This table gives 14 crystals that contain sodium with their maximum zone-centre phonon frequency without LO shift, elastic constant C13 and mean nearest-neighbour distance, calculated in UPET 0.3.1 with PET-OMat-S.

| crystal | max. phonon at Γ, no LO shift (cm⁻¹) | C13 (GPa) | mean nearest-neighbour distance (Å) |
|---|---|---|---|
| NaLaSn2S6 (P4/mmm) | 330 | 32.40 | 2.7176 |
| Na2PtO6 (R-3) | 774 | 61.63 | 1.7328 |
| NaLiIn2Te2 (P-3m1) | 203 | 4.59 | 3.2534 |
| Na2LiCuS2 (P-6m2) | 491 | 18.10 | 2.5355 |
| NaNbSO2 (P4/mmm) | 420 | 33.81 | 2.2584 |
| NaZrS2 (R3m) | 328 | 30.17 | 2.6752 |
| NaFe2Sb2 (I4/mmm) | 240 | 16.13 | 2.7317 |
| NaTiIN (R3m) | 361 | 23.25 | 2.4662 |
| Na2Al2SiSb (P4mm) | 310 | 17.05 | 2.8247 |
| NaGe5 (P-42_1m) | 269 | 21.99 | 2.5718 |
| Na2Re2AsP (P4mm) | 327 | 38.39 | 2.6424 |
| NaEuInHg (P4/nmm) | 152 | 20.31 | 3.3101 |
| Na6GeS (P-6m2) | 195 | 7.15 | 2.9540 |
| NaZnGe (P4/nmm) | 182 | 25.45 | 2.7817 |

Elastic constant C13 tends to be lower where mean nearest-neighbour distance is larger. One exception: the mean nearest-neighbour distance of NaLaSn2S6 is larger than that of Na2LiCuS2, 2.7176 Å against 2.5355 Å, yet its elastic constant C13, 32.40 GPa, is higher than 18.10 GPa. The elastic constant C13 of Na2PtO6, 61.63 GPa, is the highest in the table. That of NaLiIn2Te2, 4.59 GPa, is the lowest.